Calculated formation energy and lattice parameter a of crystals of space group P-31m that contain nitrogen

This page gives calculated formation energy and lattice parameter a for 14 crystals of space group P-31m that contain nitrogen. The calculations were done in the unnamed code at the r2SCAN level. The mean atomic mass in the table comes straight from the formula, not from the calculations.

```
crystal	formation energy (eV/atom)	a (Å)	mean atomic mass (u)
ZrW5N6	-0.4654	4.97	91.21
Cr2N	-0.2522	4.74	39.33
TiW5N6	-0.5264	4.91	87.59
Ta6CN2	-0.9167	5.33	125.08
Mo2N	-0.3176	5.14	68.64
Ti2N	-1.4027	5.16	36.58
HfW5N6	-0.4670	4.96	98.48
Ti6NO2	-1.7987	5.14	37.02
V6CN2	-0.9390	4.92	38.41
Mn2FeC6N6	-0.0430	6.00	21.46
Mn2N	-0.3540	4.87	41.29
Nb6CN2	-0.9147	5.34	66.38
W2N	-0.0478	5.15	127.23
Ta2N	-1.0286	5.29	125.30
```

Of all crystals in the table, Mn2FeC6N6 has the largest lattice parameter a (6.00 Å) and Cr2N the smallest lattice parameter a (4.74 Å). The formation energy and the lattice parameter a show no obvious trend against each other in this set. In the series TiW5N6 4.91 Å, ZrW5N6 4.97 Å, HfW5N6 4.96 Å, only one element changes, moving down a group, but the lattice parameter a neither rises nor falls all the way.